We calculated the bulk modulus, density and mean nearest-neighbour distance of 8 crystals of the Cu3Au type with PBEsol in the unnamed plane-wave code. The table gives the values. Unlike the other columns, the mean atomic mass did not come from the calculations. It followed directly from the formula.

\begin{tabular}{lrrrr}
\hline
crystal & bulk modulus (GPa) & density (g/cm³) & mean atomic mass (u) & mean nearest-neighbour distance (Å) \\
\hline
Au3Pd & 180.9 & 17.7 & 174 & 2.85 \\
Rh3Ru & 308.8 & 12.6 & 102 & 2.67 \\
Cu3Ag & 151.2 & 9.7 & 75 & 2.62 \\
Cd3Ni & 99.0 & 9.6 & 99 & 2.89 \\
FeNi3 & 228.1 & 9.1 & 58 & 2.47 \\
GdIn3 & 60.8 & 8.7 & 125 & 3.24 \\
LuMg3 & 42.8 & 4.3 & 62 & 3.23 \\
ScAl3 & 91.7 & 3.1 & 31 & 2.88 \\
\hline
\end{tabular}

Across the table, the bulk modulus was generally lower for crystals whose mean nearest-neighbour distance was larger. The tendency did not hold for Au3Pd and Cu3Ag. Although the mean nearest-neighbour distance of Au3Pd was larger (2.85 Å, compared with 2.62 Å), its bulk modulus came out higher (180.9 GPa, compared with 151.2 GPa). Of the crystals in the table, GdIn3 had the largest mean nearest-neighbour distance, at 3.24 Å, and FeNi3 the smallest mean nearest-neighbour distance, at 2.47 Å.